This entry collects density and effective electron mass of 18 crystals that contain oxygen. We calculated everything with PBE, using GPAW 26.7.0.

```
crystal	structure	density (g/cm³)	electron mass (mₑ)
Mg2ZrHfO6	R3	5.8	2.21
HfTiO4	P2_1/c	6.8	1.06
MgHfTiPbO6	R3m	6.8	1.03
SrTi2SnO6	P4mm	4.9	0.92
Y2O3	P-3m1	5.5	0.79
SrMoSnO6	P312	4.9	0.79
ZrCdB2O6	R-3	4.7	0.66
Sr2ZrHfO6	C2/m	6.4	0.63
K2Si2Pb2O7	P-3	4.9	0.56
Si2GeO6	C2	3.0	0.54
LaYAl2O6	P4/mmm	5.9	0.53
Ba2ZrSnO6	Fm-3m	6.5	0.45
LaLuAl2O6	P-3m1	6.1	0.38
Hf2GeSnO8	Immm	7.8	0.32
Ge2N2O	Cmc2_1	4.4	0.32
MgGeO3	C2/m	4.4	0.31
ZrGeSn2O8	Pmm2	6.4	0.21
Ba2CaSn3O9	Amm2	6.4	0.17
```

We see no clear connection between density and effective electron mass for these crystals.